We used the unnamed code with PBE to calculate the Debye temperature, longitudinal speed of sound, maximum zone-centre phonon frequency without LO shift and elastic constant C33 of 10 crystals of space group P4/mmm, and the table summarizes what came out. These calculations do not establish that all the crystals can be made, and some of them exist only on paper.

| crystal | elastic Debye temperature (K) | longitudinal speed of sound (km/s) | max. phonon at Γ, no LO shift (cm⁻¹) | C33 (GPa) |
|---|---|---|---|---|
| Y2ZnPt | 249.14 | 3.9 | 180.81 | 109 |
| TaAlCo2 | 422.37 | 5.6 | 334.45 | 305 |
| Y2Al8Co | 526.29 | 6.8 | 380.81 | 182 |
| LiZnCu2 | 330.15 | 4.5 | 419.52 | 106 |
| LiZnPt2 | 274.69 | 3.9 | 441.81 | 207 |
| CaMgNb2P4 | 474.05 | 6.7 | 445.07 | 261 |
| Ba2ZrSnO6 | 499.44 | 6.4 | 678.14 | 275 |
| LiSn2BiO6 | 440.43 | 5.9 | 745.16 | 273 |
| CaSn2PbO6 | 467.90 | 6.0 | 748.97 | 275 |
| LiTi2BiO6 | 526.46 | 6.9 | 758.86 | 289 |

Of all the crystals listed, LiTi2BiO6 has the highest Debye temperature (526.46 K) and Y2ZnPt the lowest (249.14 K). The longitudinal speed of sound tends to follow the Debye temperature, being higher for most crystals whose Debye temperature is higher. Ba2ZrSnO6 and CaMgNb2P4 run against this tendency. Although the Debye temperature of Ba2ZrSnO6 is higher, 499.44 K as against 474.05 K, its longitudinal speed of sound (6.4 km/s) is lower than that of CaMgNb2P4 (6.7 km/s). Averaged over the 3 crystals that contain zinc, the Debye temperature is 284.66 K, whereas the remaining crystals average 479.56 K.